**Films that contain iron: calculated surface energy and maximum atomic spin moment**

Calculations with LDA in Quantum ESPRESSO 7.5 yielded the surface energy and maximum atomic spin moment of 11 films that contain iron, which are listed below.

```
crystal         crystal structure    film  surface energy (J/m²)  max. spin moment of an atom (μB)
FeB(001)                     Pnma   3.9 Å                  3.557                             2.075
FeNi3(111)             Cu3Au type   8.0 Å                  2.582                             2.792
Cr3Fe2(100)                  C2/m   5.7 Å                  3.721                             1.272
FeCoNi(100)                  C2/m   5.9 Å                  2.505                             2.076
VAlFeCo(110)                F-43m   7.9 Å                  2.653                             0.002
FeNi4(001)                   Immm   6.1 Å                  2.982                             2.477
Fe3CoNiPd(010)               Amm2   5.3 Å                  2.776                             2.885
Fe2Co(010)                   Cmmm  17.6 Å                  2.911                             2.678
FeNi2Pt(110)                 Pmmm   6.2 Å                  2.275                             2.894
FeNiB2(010)                  Amm2   7.0 Å                  3.572                             1.420
LiFeS2(10-10)               P-3m1  11.6 Å                  0.579                             0.896
```

No clear relation between the maximum atomic spin moment and the surface energy is apparent in these data. Among the crystals considered, Cr3Fe2(100) has the highest surface energy (3.721 J/m²) and LiFeS2(10-10) the lowest (0.579 J/m²).